Data set on films that contain indium: electron affinity, minimum direct gap and ionisation energy

Calculated values of electron affinity, minimum direct gap and ionisation energy are given for 10 films that contain indium. All calculations were carried out in VASP 6.6.1 at the PBE+D3 level. All structures were relaxed beforehand with PBE, and these geometries were kept for the present calculations.

| crystal | crystal structure | film | electron affinity (eV) | minimum direct gap (eV) | ionisation energy (eV) |
|---|---|---|---|---|---|
| LiInSe2(010) | Pna2_1 | 12.8 Å | 4.24 | 1.79 | 6.03 |
| InCuSe2(110) | I-42d | 8.3 Å | 4.41 | 0.61 | 5.02 |
| InAlN2(11-20) | P3m1 | 5.0 Å | 4.43 | 0.67 | 5.10 |
| AlGaInAs3(100) | Imm2 | 8.3 Å | 3.94 | 1.04 | 4.98 |
| AlGaIn3As3N2(010) | Cm | 7.8 Å | 4.29 | 0.73 | 5.00 |
| Al5Ga5In5Sb6As9(010) | – | 10 Å, Sb at the surface | 4.08 | 0.45 | 4.35 |
| Al5Ga5In5As9P6(010) | – | 10 Å, P at the surface | 4.27 | 0.96 | 5.10 |
| CuInS2(110) | I-42d | 3.9 Å | 4.04 | 1.38 | 5.42 |
| InSb(110) | zinc blende | 7.0 Å | 4.28 | 0.78 | 4.60 |
| GaInSbAs(11-20) | P3m1 | 4.4 Å | 3.72 | 1.48 | 5.20 |

The ionisation energies roughly follow the minimum direct gaps, with the higher ionisation energies found mostly among the crystals of larger minimum direct gap. A counterexample is AlGaInAs3(100), whose minimum direct gap (1.04 eV) is larger than that of InAlN2(11-20) (0.67 eV) but whose ionisation energy (4.98 eV) is lower than the value for InAlN2(11-20) (5.10 eV). A mean minimum direct gap of 0.77 eV is obtained for the 5 crystals that contain aluminium, compared with 1.21 eV for the others.